## Computed volume per atom, formation energy and net spin moment per atom outside the frozen 4f shells for selected crystals that contain samarium

Using VASP with PBE, the volume per atom, formation energy and net spin moment per atom outside the frozen 4f shells were calculated for each of 7 crystals that contain samarium, and the table records the results.

```
crystal,structure,volume per atom (Å³),formation energy (eV/atom),"net moment per atom, without frozen 4f (μB)"
Sm6Hf3NiW4,P6_3/mmc,23.1,0.21,0.000
CaSmCo3As2,Pmma,17.5,-0.53,0.106
SmV6Ga4In2,Immm,17.4,-0.11,0.000
SmMn6Si2Ge4,P6/mmm,14.4,-0.30,0.900
Sm3Fe13B2,P6/mmm,13.8,-0.12,1.436
SmCo10Mo2,Immm,12.9,-0.01,0.959
SmV2Fe5Co5,Imm2,12.7,-0.07,1.048
```

When the crystals were compared by net spin moment per atom outside the frozen 4f shells and by volume per atom, a larger net spin moment per atom outside the frozen 4f shells was mostly matched by a smaller volume per atom. For CaSmCo3As2 compared with SmV6Ga4In2, the tendency was reversed. The net spin moment per atom outside the frozen 4f shells was 0.106 μB against 0.000 μB, while the volume per atom was 17.5 Å³ against 17.4 Å³, so CaSmCo3As2 had the larger net spin moment per atom outside the frozen 4f shells and still the larger volume per atom. Reading down the column, we found the largest volume per atom for Sm6Hf3NiW4 (23.1 Å³) and the smallest volume per atom for SmV2Fe5Co5 (12.7 Å³).